### Crystals that contain nitrogen: effective electron mass and minimum direct gap

Listed below are the effective electron mass and minimum direct gap of 11 crystals that contain nitrogen. All values were calculated with PBE using SIESTA 5.4.2. Relaxation of the crystal structures had been carried out with PBEsol in advance. Some of these crystals are hypothetical, and calculations of this kind do not show whether all of them can be made.

| crystal | electron mass (mₑ) | minimum direct gap (eV) |
|---|---|---|
| ScInN2 (C2/m) | 0.579 | 1.19 |
| Sc2Al2InN5 (C2/m) | 0.550 | 2.01 |
| Si5CN8 (I-4) | 0.549 | 2.52 |
| ScInN2 (Cm) | 0.488 | 1.47 |
| ScIn2N3 (Cmc2_1) | 0.376 | 1.86 |
| Sc3AlGaN5 (Cm) | 0.362 | 1.39 |
| ScAl2GaN4 (Pm) | 0.316 | 3.44 |
| ScAlGa2N4 (P-42m) | 0.282 | 3.05 |
| YSc3GaN5 (Cm) | 0.281 | 1.26 |
| Y2AlGaN4 (Cm) | 0.204 | 1.47 |
| NaScZn4N4 (P2/m) | 0.151 | 1.00 |

For these crystals, the effective electron mass shows no clear dependence on the minimum direct gap. An effective electron mass of 0.579 mₑ is calculated for ScInN2 (C2/m), the largest value in the table. The smallest, 0.151 mₑ, belongs to NaScZn4N4. Averaged over the 4 crystals that contain indium, the effective electron mass is 0.498 mₑ. Over the other crystals it is 0.306 mₑ.